Listed are 17 crystals that contain titanium with their volume per atom and formation energy, as calculated with SevenNet-l3i5 in SevenNet 0.13.0.

| crystal | structure | volume per atom (Å³) | formation energy (eV/atom) |
|---|---|---|---|
| Ba3Ti2NbO9 | P-3m1 | 13.6 | -2.99 |
| TiMoN2 | P6_3/mmc | 10.1 | -0.95 |
| HfTi4V2N7 | R3m | 9.6 | -1.55 |
| Ti7NbC4 | R3m | 13.5 | -0.68 |
| SrTi2PbO6 | Amm2 | 12.7 | -2.72 |
| Ti2Ta3NbC6 | Pm | 10.9 | -0.75 |
| TiWSi2Ge2 | C2 | 15.0 | -0.33 |
| TiGe2O6 | C2 | 16.3 | -2.09 |
| Ti2Co2NiSi4 | P3m1 | 14.1 | -0.45 |
| ZrHf2TiO8 | I-4 | 11.2 | -3.33 |
| TiSiN2O | P2_1 | 14.4 | -1.75 |
| HfTi3NbN5 | R3m | 10.3 | -1.59 |
| HfTiTa4Nb2C8 | P-1 | 11.3 | -0.72 |
| TiNbCo8W2 | P3m1 | 12.2 | -0.23 |
| TiGe2S2O4 | P1 | 18.7 | -1.49 |
| HfTiO4 | P-4m2 | 10.7 | -3.16 |
| TiMoN2 | P4/mmm | 9.9 | -0.95 |

There is no evident relation between the volume per atom and the formation energy among the crystals listed. The volume per atom of Ba3Ti2NbO9 (13.6 Å³) is close to that of Ti7NbC4 (13.5 Å³), yet their formation energy differs clearly, -2.99 eV/atom against -0.68 eV/atom.